Crystals of space group Pmm2: mean nearest-neighbour distance, transverse speed of sound, shear modulus and formation energy

The table below lists the mean nearest-neighbour distance, transverse speed of sound, shear modulus and formation energy of 18 crystals of space group Pmm2, calculated with PET-OMat-S in UPET.

```
crystal       mean nearest-neighbour distance (Å)  transverse speed of sound (km/s)  shear modulus (GPa)  formation energy (eV/atom)
Al2CoNi                                      2.45                               3.3                64.44                       -0.36
MgMnTeSe                                     2.62                               1.8                12.41                       -0.65
Mn2FeCo                                      2.43                               3.8               130.92                        0.01
Al4NiRhRu2                                   2.54                               3.8               107.99                       -0.80
MnFe2Co7Pt2                                  2.50                               2.4                66.94                       -0.06
MnFeCoNi                                     2.44                               3.4               103.92                        0.02
AlGaInSb3                                    2.73                               2.2                22.94                       -0.12
In2Ni3Cu3Sb2                                 2.52                               1.9                31.48                       -0.01
Ga4SbAs2N                                    2.27                               2.6                36.18                       -0.15
Fe4Ni2PdPt                                   2.59                               2.6                73.23                       -0.08
PdIrSi2                                      2.46                               2.5                66.34                       -0.50
TiTaCN                                       2.20                               3.7               134.13                       -0.76
CuIrMo2                                      2.70                               2.6                89.82                       -0.05
Ag2AuRu                                      2.74                               1.9                43.80                        0.34
TiAlCu6                                      2.56                               2.5                47.11                       -0.12
Co4NiCu5Pt2                                  2.51                               2.3                61.09                        0.04
MnFePdPt                                     2.69                               2.4                70.46                       -0.20
MnCoNiPt                                     2.57                               2.5                74.61                       -0.07
```

The transverse speed of sound and the formation energy vary largely independently of each other in these data. Al4NiRhRu2 shows the lowest formation energy (-0.80 eV/atom), and Ag2AuRu the highest (0.34 eV/atom).